Mean nearest-neighbour distance and density of states near the Fermi level of crystals of space group P4/nmm that contain silicon

Here are 16 crystals of space group P4/nmm that contain silicon with their mean nearest-neighbour distance and density of states near the Fermi level. The values were calculated with PBEsol, using GPAW 26.7.0.

```
crystal   mean nearest-neighbour distance (Å)  DOS within 0.2 eV of the Fermi level (states/eV per atom)
ZrAuSiAs                                2.710                                                      0.219
TaSiSb                                  2.686                                                      0.225
CaMgSi                                  2.856                                                      0.123
YMoSi                                   2.705                                                      0.774
ZrCuSiAs                                2.574                                                      0.186
HfVSi                                   2.584                                                      0.454
YTiSi                                   2.763                                                      1.066
NbSiAs                                  2.595                                                      0.197
TaSiP                                   2.539                                                      0.231
LiAlSi                                  2.585                                                      0.173
WSiGe                                   2.601                                                      0.160
CeMoSi                                  2.715                                                      2.362
ZrAgSiAs                                2.699                                                      0.222
SrMgSi                                  2.954                                                      0.105
LiZrSiAs                                2.609                                                      0.199
CaVSi                                   2.657                                                      0.689
```

The mean nearest-neighbour distance does not follow the density of states near the Fermi level in any obvious way in this set.

Calculations of this sort don't establish that each crystal can be made, and some of them exist only on paper.